### Calculated outward shift of the neighbours and density of states near the Fermi level across point defects in crystals that contain tungsten

We computed outward shift of the neighbours and density of states near the Fermi level with PBEsol in Quantum ESPRESSO 7.5 for 15 point defects in crystals that contain tungsten, and the table gives the results.

\begin{tabular}{lrrrr}
\hline
crystal & crystal structure & defect & mean outward shift of neighbours (Å) & DOS within 0.4 eV of the Fermi level (states/eV per atom) \\
\hline
W2Mo2Si7Ge & Pm & Ge-on-Mo antisite (site 2 of 2), cell of 24 atoms & 0.060 & 0.3 \\
W2Ge3 & I4/mmm & W vacancy, cell of 24 atoms & -0.008 & 0.6 \\
NbAlWC & P6\_3mc & W vacancy, cell of 31 atoms & -0.054 & 0.4 \\
TaWN2 & Pmm2 & Ta vacancy, cell of 31 atoms & 0.065 & 0.3 \\
Zr4WC5 & R-3m & Zr vacancy (site 2 of 2), cell of 29 atoms & 0.117 & 0.4 \\
Nb3WC4 & Pm-3m & Nb-on-W antisite, cell of 32 atoms & 0.020 & 0.4 \\
W2C & Pbcn & W vacancy, cell of 23 atoms & -0.070 & 0.4 \\
Zr3W2Si3 & P6\_3/mcm & W-on-Zr antisite, cell of 32 atoms & -0.032 & 0.6 \\
WMo3N4 & P-6m2 & Mo vacancy (site 1 of 2), cell of 31 atoms & 0.024 & 0.4 \\
CuW & P4/mmm & Cu-on-W antisite, −3\% biaxial strain in the (001) plane, cell of 32 atoms & -0.013 & 0.6 \\
WMoSi2C4 & P3m1 & C vacancy (next to 3 Mo and 1 Si), cell of 31 atoms & -0.004 & 0.3 \\
ZrWCS & P-6m2 & S vacancy (next to 6 W), cell of 31 atoms & 0.011 & 0.4 \\
WB2 & P6\_3/mmc & B vacancy (site 2 of 3), cell of 47 atoms & -0.061 & 0.3 \\
ZrNbW2N4 & Pmm2 & N vacancy (next to 2 Nb, 3 W and 1 Zr), cell of 31 atoms & -0.042 & 0.3 \\
TaWC2 & Pmm2 & Ta vacancy, cell of 31 atoms & 0.136 & 0.5 \\
\hline
\end{tabular}

There is no obvious pattern linking the density of states near the Fermi level to the outward shift of the neighbours in these results. Of all entries, the Ta vacancy in TaWC2 has the largest outward shift of the neighbours, at 0.136 Å, and the W vacancy in W2C the smallest, at -0.070 Å.